Computed elastic constant C11, elastic constant C13 and minimum direct gap of crystals that contain lanthanum

For 8 crystals that contain lanthanum, I calculated the elastic constant C11, elastic constant C13 and minimum direct gap with PBEsol in Quantum ESPRESSO 7.5, and the results are in the table below.

```
crystal          C11 (GPa)  C13 (GPa)  minimum direct gap (eV)
LaI3 (P6_3/m)         35.5      24.41                      2.3
La2I3Br3 (P-6)        40.1      26.30                      2.6
La2Br3Cl3 (P-6)       48.0      29.77                      3.6
La2Br3F3 (P-6)        80.3      43.57                      3.6
La2S3 (P-3m1)        103.8      52.26                      2.1
LaTeF (P4/nmm)       118.7      59.01                      0.4
LaAgF4 (R-3m)        123.7      40.72                      2.4
LaAlInN3 (P3m1)      218.6     102.21                      0.6
```

Looking at elastic constant C11, LaAlInN3 comes out highest at 218.6 GPa and LaI3 lowest at 35.5 GPa. Crystals with a higher elastic constant C11 mostly have a higher elastic constant C13 as well, though not in every case. Compare LaAgF4 with La2S3. The elastic constant C11 of LaAgF4 is higher (123.7 GPa against 103.8 GPa), and still its elastic constant C13 of 40.72 GPa is lower than that of La2S3, which is 52.26 GPa. On average, the elastic constant C11 is 56.1 GPa for the 3 crystals that contain bromine and 120.1 GPa for the others.